For 6 crystals that contain scandium, the shear modulus, mean nearest-neighbour distance and bulk modulus were computed at the r2SCAN+SOC level with VASP. The values are given in the table.

```
crystal     structure  shear modulus (GPa)  mean nearest-neighbour distance (Å)  bulk modulus (GPa)
ScIn3      Cu3Au type                25.04                               3.1787                64.3
ScAl3      Cu3Au type                77.82                               2.8891                94.0
ScN         rock salt               169.01                               2.2538               214.9
Sc2AlGaN4      P4/mmm               163.06                               2.1412               218.5
Sc2AlInN4      P4/mmm               143.26                               2.1062               202.7
ScF3        ReO3 type                43.55                               2.0210                99.1
```

The highest shear modulus in the table was found for ScN, at 169.01 GPa, and the lowest for ScIn3, at 25.04 GPa. A higher bulk modulus was, as a rule, accompanied by a higher shear modulus. The comparison of Sc2AlGaN4 with ScN ran counter to this: a bulk modulus of 218.5 GPa against 214.9 GPa came with a shear modulus of 163.06 GPa against 169.01 GPa, so the shear modulus of Sc2AlGaN4 was lower. The mean shear modulus was 158.44 GPa among the 3 crystals that contain nitrogen and 48.80 GPa among the others.